Calculated values of the mean nearest-neighbour distance, minimum direct gap and formation energy for 19 crystals that contain bismuth are summarized below. The calculations used vdW-DF-C09 as implemented in SIESTA.

| crystal | mean nearest-neighbour distance (Å) | minimum direct gap (eV) | formation energy (eV/atom) |
|---|---|---|---|
| AlBiO3 (R3c) | 2.0088 | 2.7 | −2.346 |
| BiFeO3 (R3c) | 2.0296 | 0.7 | −1.457 |
| Na2NbBiO6 (R3) | 2.0638 | 1.2 | −2.027 |
| NaTi2BiO6 (P4/mmm) | 2.0819 | 2.3 | −2.671 |
| Ca2TaBiO6 (P2_1/c) | 2.1042 | 0.3 | −2.720 |
| ScBiO3 (R3c) | 2.1260 | 2.9 | −2.640 |
| Ba2TaBiO6 (R-3) | 2.1696 | 2.5 | −2.952 |
| Ba2BiSbO6 (R-3) | 2.2019 | 2.3 | −2.340 |
| LaBiO3 (R3c) | 2.3550 | 3.2 | −2.498 |
| LiBiS2 (Amm2) | 2.5938 | 1.4 | −0.769 |
| BiSeS (C2/m) | 2.6025 | 0.9 | −0.428 |
| YBi2SbS6 (Cm) | 2.7045 | 1.0 | −0.971 |
| AgBiCl4 (C2/m) | 2.7306 | 1.4 | −1.014 |
| GeSnBi4Se8 (C2/m) | 2.8775 | 0.2 | −0.421 |
| InBiTeSe2 (R3m) | 2.8994 | 0.5 | −0.381 |
| Bi2Se3 (R-3m) | 2.9288 | 0.2 | −0.424 |
| GeBi2Te2Se2 (R3m) | 2.9409 | 0.5 | −0.248 |
| Bi2Sb2Te3Se3 (Cm) | 2.9514 | 0.2 | −0.241 |
| GeBi2Te3Se (R3m) | 3.0065 | 0.3 | −0.254 |

The formation energy and the mean nearest-neighbour distance broadly rise together: a higher formation energy usually goes with a larger mean nearest-neighbour distance. AlBiO3 runs against this trend. Its formation energy is higher than that of Ba2TaBiO6 (−2.346 eV/atom against −2.952 eV/atom), yet its mean nearest-neighbour distance is smaller (2.0088 Å against 2.1696 Å). Of all entries, GeBi2Te3Se shows the largest mean nearest-neighbour distance and AlBiO3 the smallest, at 3.0065 Å and 2.0088 Å respectively.

The calculations say nothing about whether all of these crystals can be made, and several of them exist so far only on paper.